## Distance to the site's neighbours and change in volume per atom across point defects in crystals that contain oxygen

Each row is one of 13 point defects in crystals that contain oxygen, with its distance to the site's neighbours and change in volume per atom as calculated with PBEsol in VASP 6.6.1.

| crystal | crystal structure | defect | mean distance to neighbours (Å) | change in volume (%) |
|---|---|---|---|---|
| Sr2NiMoO6 | I4/m | 16.7% N | 1.825 | −2.528 |
| RbOs2O6 | Fd-3m | Ru-doped, cell of 36 atoms | 1.921 | −0.354 |
| ZrHfO4 | P2_1/m | 6.25% N | 2.081 | 0.695 |
| CdO | wurtzite | Al-doped, cell of 36 atoms | 1.809 | −2.375 |
| IrO2 | Pa-3 | 12.5% P | 1.997 | 7.466 |
| HfO2 | P4_2/nmc | 6.25% F, +0.5% biaxial strain in the (001) plane | 2.136 | −0.385 |
| AlFe2O4 | spinel | Pb-doped, cell of 28 atoms | 2.140 | 5.433 |
| SiGeN2O | Cm | Cl-doped, cell of 30 atoms | 2.248 | 4.788 |
| BaNiO3 | P6_3mc | Pd-doped, cell of 30 atoms | 1.996 | 2.263 |
| Mg2Zn3O5 | R3m | 16.7% Mn | 2.012 | 1.040 |
| LaCuSeO | P4/nmm | Ti-doped, cell of 32 atoms | 1.950 | −1.716 |
| ZnBe3SeO3 | Pm | In-doped, cell of 32 atoms | 2.229 | 3.489 |
| Ag2O | P4_2/nnm | 12.5% N, −0.8% biaxial strain in the (001) plane | 1.977 | −0.914 |

On the whole, change in volume per atom and distance to the site's neighbours go up together, in the sense that crystals whose change in volume per atom is larger mostly have a larger distance to the site's neighbours. Not every pair fits. With 2.263 %, Pd-doped BaNiO3 has a larger change in volume per atom than HfO2 with 6.25% F (−0.385 %), and still its distance to the site's neighbours of 1.996 Å is smaller than that of HfO2 with 6.25% F, 2.136 Å.